This table holds band gap, transverse speed of sound and linear thermal expansion coefficient at 300 K for 11 crystals that contain boron, each obtained from LDA calculations run in VASP.

<table>
<tr><th>crystal</th><th>structure</th><th>band gap (eV)</th><th>transverse speed of sound (km/s)</th><th>linear thermal expansion at 300 K (×10⁻⁶/K)</th></tr>
<tr><td>HfB2</td><td>P6/mmm</td><td>0.00</td><td>4.768</td><td>4.53</td></tr>
<tr><td>BAs</td><td>zinc blende</td><td>1.10</td><td>4.984</td><td>3.84</td></tr>
<tr><td>B4As3N</td><td>P-43m</td><td>0.30</td><td>5.426</td><td>4.22</td></tr>
<tr><td>NbB2</td><td>P6/mmm</td><td>0.00</td><td>5.694</td><td>5.40</td></tr>
<tr><td>B2AsN</td><td>P-4m2</td><td>0.00</td><td>6.088</td><td>4.71</td></tr>
<tr><td>AlB2</td><td>P6/mmm</td><td>0.00</td><td>6.728</td><td>8.84</td></tr>
<tr><td>MgB2</td><td>P6/mmm</td><td>0.00</td><td>6.891</td><td>8.00</td></tr>
<tr><td>MgTiB4</td><td>Pmmm</td><td>0.00</td><td>7.353</td><td>6.01</td></tr>
<tr><td>BP</td><td>wurtzite</td><td>0.80</td><td>7.431</td><td>2.74</td></tr>
<tr><td>B4AsN3</td><td>P-43m</td><td>0.49</td><td>7.480</td><td>3.59</td></tr>
<tr><td>BN</td><td>zinc blende</td><td>4.38</td><td>10.602</td><td>1.52</td></tr>
</table>

Crystals with a larger linear thermal expansion coefficient at 300 K mostly have a smaller band gap. Compare BAs with BP: linear thermal expansion coefficient at 300 K 3.84 ×10⁻⁶/K and 2.74 ×10⁻⁶/K, band gap 1.10 eV and 0.80 eV. Here the larger linear thermal expansion coefficient at 300 K comes with the larger band gap. Averaged over the 4 crystals that contain nitrogen, the linear thermal expansion coefficient at 300 K is 3.51 ×10⁻⁶/K. The remaining entries average 5.62 ×10⁻⁶/K. AlB2 has the largest linear thermal expansion coefficient at 300 K in the table, 8.84 ×10⁻⁶/K, and BN the smallest, 1.52 ×10⁻⁶/K.

The band gaps here come from LDA, which usually gives values smaller than those measured.